# Crystals that contain oxygen: minimum direct gaps

Tabulated are calculated minimum direct gaps (SCAN, VASP) for 9 crystals that contain oxygen. All crystal structures had been relaxed with PBEsol prior to these calculations. The mean atomic mass requires no calculation beyond the formula.

```
crystal    structure  minimum direct gap (eV)  mean atomic mass (u)
HfNbNO3         P2_1                      2.9                    56
TaNbO5        P2_1/m                      3.2                    51
LaY3O6            Cm                      4.7                    50
LaIn2PO6       P-3m1                      2.0                    50
Ta2NbVO10         Cm                      1.5                    48
MgSnO3           R-3                      3.5                    38
K3TaO8         I-42m                      4.0                    36
TiO2        P4_2/mnm                      2.3                    27
Mg3ZnO4       I4/mmm                      4.4                    25
```

Among these crystals, LaY3O6 shows the largest minimum direct gap and Ta2NbVO10 the smallest, with 4.7 eV and 1.5 eV. Here the minimum direct gap does not follow the mean atomic mass in any evident way. The 3 crystals that contain niobium have a mean minimum direct gap of 2.5 eV, against 3.5 eV for the rest.